We calculated the maximum shift of a host atom and outward shift of the neighbours for 12 point defects in crystals that contain ruthenium using PBEsol in GPAW 26.7.0, and the results are gathered in the table.

| crystal | crystal structure | defect | max. shift of a host atom (Å) | mean outward shift of neighbours (Å) |
|---|---|---|---|---|
| Al4CuRu | P4/mmm | Cu-on-Ru antisite, cell of 24 atoms | 0.01 | 0.004 |
| Fe7Ru | Im-3m | Fe-on-Ru antisite, cell of 32 atoms | 0.03 | −0.029 |
| Al8Cu3Ru | C222 | Ru-on-Cu antisite (site 1 of 3), cell of 36 atoms | 0.05 | 0.005 |
| Al2Ru | I4/mmm | Ru vacancy, −0.5% biaxial strain in the (001) plane, cell of 26 atoms | 0.08 | −0.028 |
| TiRu | CsCl type | Ti vacancy, cell of 31 atoms | 0.08 | 0.018 |
| FeRu2Sn | Heusler | Fe-on-Sn antisite, cell of 32 atoms | 0.10 | −0.102 |
| TiRuTe | half-Heusler | Ru-on-Te antisite, cell of 24 atoms | 0.10 | −0.103 |
| RuSi | CsCl type | Ru vacancy, cell of 31 atoms | 0.11 | −0.113 |
| Ru4Si3Ge | R3 | Ge vacancy, cell of 31 atoms | 0.13 | −0.064 |
| NiRuGe4 | R-3m | Ru vacancy, cell of 23 atoms | 0.14 | −0.066 |
| RuO2 | P4_2/mnm | Ru vacancy, cell of 23 atoms | 0.23 | 0.191 |
| Ru4SiGe3 | R3 | Ru-on-Si antisite, cell of 32 atoms | 0.28 | 0.050 |

The outward shift of the neighbours does not appear to depend in any clear way on the maximum shift of a host atom for these crystals.